The following table reports calculated values of the maximum atomic spin moment and maximum gap near the Fermi level for 8 point defects in crystals that contain magnesium, obtained at the LDA level in VASP. Structural relaxation preceded the calculations and was performed with r2SCAN.

```
crystal	crystal structure	defect	max. spin moment of an atom (μB)	max. gap near the Fermi level (eV)
MgSiO3	C2/c	Sb-doped, cell of 60 atoms	0.216	2.6
La2MgGeO6	R-3	Sb-doped, cell of 70 atoms	0.267	3.4
Mg3BN3	P4/mmm	Mg vacancy (5-fold site), cell of 55 atoms	0.269	0.8
MgSc2GeO6	P2_1/c	P-doped, cell of 40 atoms	0.314	2.0
MgSe	wurtzite	Si-doped, cell of 72 atoms	0.404	1.0
KNaMg2F6	P4/mmm	16.7% O	0.716	4.9
MgO	rock salt	Rh-doped, cell of 54 atoms	0.724	1.3
MgMnO3	R-3	Sn-doped, cell of 40 atoms	3.010	1.1
```

Knowing the maximum gap near the Fermi level of a crystal in this set says little about its maximum atomic spin moment, since the two vary without any evident pattern.